We consider 7 crystals of space group Pmmn that contain copper. Their formation energy, density and density of states near the Fermi level were computed in the unnamed code at the PBEsol level and are listed below.

| crystal | formation energy (eV/atom) | density (g/cm³) | DOS within 0.2 eV of the Fermi level (states/eV per atom) |
|---|---|---|---|
| AlCu | -0.158 | 5.70 | 0.2 |
| VCu3 | 0.138 | 8.53 | 0.5 |
| CuAg | 0.125 | 10.03 | 0.3 |
| CuPt | -0.084 | 16.06 | 0.8 |
| Cu3Sn | -0.018 | 9.29 | 0.3 |
| CuRh | 0.077 | 10.94 | 1.3 |
| CuIr | 0.125 | 16.32 | 1.0 |

A trend is visible. Crystals with a higher density of states near the Fermi level mostly show a higher density. VCu3 is an exception. Its density of states near the Fermi level is higher than that of CuAg (0.5 states/eV per atom against 0.3 states/eV per atom). Yet its density, 8.53 g/cm³, is lower than that of CuAg, 10.03 g/cm³. Of all entries, CuIr has the highest density (16.32 g/cm³). At the other end stands AlCu, with 5.70 g/cm³.